Crystals with the rock-salt structure: elastic constant C11, lattice parameter a and Young's modulus

Here 9 crystals with the rock-salt structure are set side by side by their elastic constant C11, lattice parameter a and Young's modulus. Every value was computed with MACE-MPA-0 using MACE.

```
crystal  C11 (GPa)  a (Å)  Young's modulus (GPa)
TiN         542.74   4.24                    401
GeSe        159.27   5.66                     85
AsTe        142.46   5.91                     68
TiGe        305.04   5.14                    122
AlAs        152.66   5.28                     99
NaBr         37.73   6.04                     28
CdO         179.02   4.77                    113
GeTe        143.24   6.01                     79
EuTe         94.81   6.53                     61
```

Broadly speaking, a higher elastic constant C11 goes hand in hand with a higher Young's modulus in this table. Not every crystal follows suit. Although GeSe exceeds AlAs in elastic constant C11, with 159.27 GPa against 152.66 GPa, its Young's modulus of 85 GPa is lower than that of AlAs, which is 99 GPa.